## Band gap and density across crystals of space group P1

Here we have 8 crystals of space group P1, and for each one the band gap and density were calculated with PBE, using VASP.

```
crystal        band gap (eV)  density (g/cm³)
Si                      0.09              2.3
Mg3Ga2GeSn2P8           0.06              3.4
PbBiCl5                 3.24              4.1
Ga2In3B3N8              1.22              5.7
Bi                      0.00              9.6
Al4W5Mo7                0.00             11.2
Cu6Au9Ru5               0.00             14.5
Cu3Ag2RhIr6             0.00             15.9
```

If you sort by density, the band gaps tend to drop as you go, so a higher density mostly goes with a smaller band gap. The tendency does not hold for every pair. PbBiCl5 has the higher density (4.1 g/cm³ against 2.3 g/cm³ for Si), yet its band gap of 3.24 eV is larger than that of Si, at 0.09 eV.